Calculations with LDA in Quantum ESPRESSO give the band gaps for the 16 crystals of space group Pm in the table below. Before these calculations, the structures were relaxed with a different method, PBEsol. Unlike the other columns, the mean atomic mass needs no calculation of this kind, since the formula alone fixes it.

```
crystal       band gap (eV)  mean atomic mass (u)
W2Mo2Si7Ge             0.00                 69.07
Si2GeSnO8              2.28                 31.29
ZrSi2GeSn2N8           1.38                 40.68
Mg3Zn5O8               1.56                 32.99
MgSc2Al2CdO8           2.89                 29.18
MgSc2In2CdO8           1.63                 41.73
AlGaIn8As10            0.00                 88.22
Ta2W2Si7Ge             0.00                 83.23
ZrHfTi2O8              2.78                 41.12
HfTa2W2MoC6            0.00                 89.67
Mg3Cd5O8               0.51                 47.68
Zn4SeS3                1.64                 54.58
GaIn3As2N2             0.00                 74.01
CoPtIr2Si4             0.00                 93.85
TiV3Co4Si4             0.00                 45.73
MgSc2Ga2CdO8           2.42                 35.29
```

Crystals with a higher mean atomic mass mostly have a smaller band gap. One exception: ZrHfTi2O8 has a higher mean atomic mass than Mg3Zn5O8 (41.12 u against 32.99 u), while its band gap is larger (2.78 eV against 1.56 eV). The same kind of exception appears with Zn4SeS3 and ZrSi2GeSn2N8. Here Zn4SeS3 is the one with the higher mean atomic mass, 54.58 u as opposed to 40.68 u, yet the band gap of Zn4SeS3, 1.64 eV, is larger than the 1.38 eV found for ZrSi2GeSn2N8.